The following table holds calculated distance to the site's neighbours and change in volume per atom for 16 point defects in crystals that contain vanadium. We run all calculations with PBEsol in Quantum ESPRESSO 7.5.

```
crystal    crystal structure                      defect  mean distance to neighbours (Å)  change in volume (%)
BaSrVSbO6              F-43m  La-doped, cell of 40 atoms                             2.75                   0.8
HfVSi                 P4/nmm                      25% Zr                             2.71                   0.6
V3Ge                   Pm-3n                    12.5% As                             2.62                  -0.2
V2AlC               P6_3/mmc                      25% Cl                             2.49                   4.6
HfTiVN3                 P3m1                     16.7% O                             2.28                   0.9
Hf3VN4                  R-3m                    16.7% Zr                             2.25                   0.4
TiVCN                    R3m  Hf-doped, cell of 28 atoms                             2.17                   2.0
Ta2VN3                   P-6                    8.33% Hf                             2.17                   0.5
VMo3N4                 P-3m1  Ti-doped, cell of 32 atoms                             2.12                   0.6
TiVAl2O6                 R-3  Hf-doped, cell of 40 atoms                             2.07                   2.1
V2PC                P6_3/mmc                    6.25% Cr                             2.01                  -0.4
V2SiC                   R-3m                       25% N                             1.97                  -0.5
Ta3VO10                 Amm2                       10% N                             1.96                   4.0
VO2                 P4_2/mnm  Cr-doped, cell of 24 atoms                             1.92                  -0.3
NbV3O8                  Pmm2                     12.5% N                             1.88                  -5.3
V2AlAuO7                  C2   W-doped, cell of 33 atoms                             1.81                   1.2
```

For change in volume per atom, the values run between -5.3 % for NbV3O8 with 12.5% N and 4.6 % for V2AlC with 25% Cl. In this table, change in volume per atom and distance to the site's neighbours show no clear relation. A mean change in volume per atom of 2.6 % holds for the 3 crystals that contain aluminium, against 0.2 % for the remaining ones.